# Screening crystals of three elements by maximum zone-centre phonon frequency without LO shift and transverse speed of sound

This screening covered 16 crystals of three elements. Their maximum zone-centre phonon frequency without LO shift and transverse speed of sound were computed with PET-OMat-S in UPET 0.3.1 and are collected in the table.

```
crystal	structure	max. phonon at Γ, no LO shift (cm⁻¹)	transverse speed of sound (km/s)
FeNiB8	C2/m	897.9	5.3
Al2CS	P3m1	706.0	4.7
ZrTi3Si4	Pm	427.5	4.4
Hf3Ti4N7	Immm	568.0	3.9
Ti3WSi8	Amm2	437.5	3.9
HfNbN2	P-6	661.2	3.8
TiMoSi	P-62m	439.4	3.6
TaVO4	Pnc2	841.3	3.4
Al3PtRu2	P4/mmm	352.3	3.1
Nb6MoN7	R-3m	524.1	2.7
TiZnNi2	Pmmm	289.9	2.4
Zn6Se5S	P3m1	302.4	2.4
In3SbP2	Imm2	300.3	2.3
Co2SeS	P-6m2	234.4	2.2
La3ScBr3	Pm-3m	154.1	1.9
GaIn2Sb3	Imm2	191.0	1.9
```

In this set, a higher maximum zone-centre phonon frequency without LO shift generally comes with a higher transverse speed of sound, although the relation is not strict. The trend has exceptions. TaVO4 has a higher maximum zone-centre phonon frequency without LO shift than ZrTi3Si4 (841.3 cm⁻¹ against 427.5 cm⁻¹), yet its transverse speed of sound, 3.4 km/s, is lower than that of ZrTi3Si4, 4.4 km/s.